Crystals with the cubic perovskite structure: net spin moment per atom and degree of spin polarisation near the Fermi level

For 10 crystals with the cubic perovskite structure, the net spin moment per atom and degree of spin polarisation near the Fermi level were calculated with LDA, using FLEUR. The results are gathered in the table below. The crystal structures were relaxed beforehand with PBEsol, a different method from the one used for these values. The mean atomic mass follows from the formula alone, so it is not among the calculated results.

| crystal | net moment per atom (μB) | degree of spin polarisation (%) | mean atomic mass (u) |
|---|---|---|---|
| SmNiO3 | 0.965 | 89.48 | 51.41 |
| KCrF3 | 0.800 | 100.00 | 29.62 |
| NdVO3 | 0.704 | 81.47 | 48.64 |
| SrFeO3 | 0.668 | 32.46 | 38.29 |
| NdGaO3 | 0.600 | 100.00 | 52.39 |
| KCoF3 | 0.600 | 98.85 | 31.01 |
| LaFeS3 | 0.505 | 71.79 | 58.19 |
| PrGaO3 | 0.400 | 100.00 | 51.73 |
| NiHgF3 | 0.378 | 15.53 | 63.26 |
| CeGaO3 | 0.200 | 100.00 | 51.57 |

Among the crystals, 3 contain gallium. Their mean degree of spin polarisation near the Fermi level is 100.00 %, against 69.94 % for the other crystals. Knowing the mean atomic mass of a crystal here tells us little about its degree of spin polarisation near the Fermi level.